### Density, volume per atom and band gap calculated for crystals of space group R3m

All values of density, volume per atom and band gap in this table come from LAK calculations performed with VASP on 10 crystals of space group R3m.

```
crystal     density (g/cm³)  volume per atom (Å³)  band gap (eV)
HfTa2WC4               14.1                11.403          0.000
TaNbSiC                 9.0                14.492          0.000
GaIn4As2N3              6.0                20.109          0.000
ZnTlAsSe                6.2                28.309          0.000
AlGa2InSb4              4.9                32.443          0.000
MgSnN2                  5.0                14.265          0.220
ZnCdTe2                 5.3                33.677          1.193
ScZnAsSe                4.1                26.763          2.087
MgZnO2                  4.2                12.107          2.363
Cs2CdSeSO6              4.8                18.520          3.745
```

Among these crystals, HfTa2WC4 has the highest density, 14.1 g/cm³, and ScZnAsSe the lowest density, 4.1 g/cm³. Moving to entries with a larger band gap, one usually finds that the density is lower.

An exception is ZnCdTe2: its band gap (1.193 eV) is larger than that of AlGa2InSb4 (0.000 eV), yet its density, 5.3 g/cm³, is higher than that of AlGa2InSb4 (4.9 g/cm³). Likewise, Cs2CdSeSO6 shows the larger band gap when compared with ScZnAsSe (3.745 eV and 2.087 eV, respectively), but its density is higher (4.8 g/cm³ against 4.1 g/cm³).